Formation energy, volume per atom and density in crystals of space group P-3m1, calculated values

Values of formation energy, volume per atom and density for 9 crystals of space group P-3m1. They were calculated in Quantum ESPRESSO 7.5 with PBE.

```
crystal    formation energy (eV/atom)  volume per atom (Å³)  density (g/cm³)
Pb3Te2S                         −0.44                32.323            7.782
Cs2PdC2                         −0.02                30.288            4.345
SnP                             −0.01                26.183            4.747
LiAgSn2                         −0.10                23.135            6.320
MnCuTe2                         −0.07                22.102            7.019
MgPb2F6                         −2.69                15.664            6.510
Ru5Mo                            0.03                14.126           11.781
AlGaHg2O4                       −1.44                13.058            8.932
WMo5N6                          −0.38                10.068           10.276
```

There is a tendency here. Crystals with a higher density usually have a smaller volume per atom. An example that breaks the trend is Pb3Te2S, whose density of 7.782 g/cm³ is higher than the 6.320 g/cm³ of LiAgSn2, but whose volume per atom of 32.323 Å³ is larger than the 23.135 Å³ of LiAgSn2. Pb3Te2S is denser than LiAgSn2 although it has the larger volume per atom. The reason is the heavier atoms of Pb3Te2S: 151.5 u on average against 88.1 u.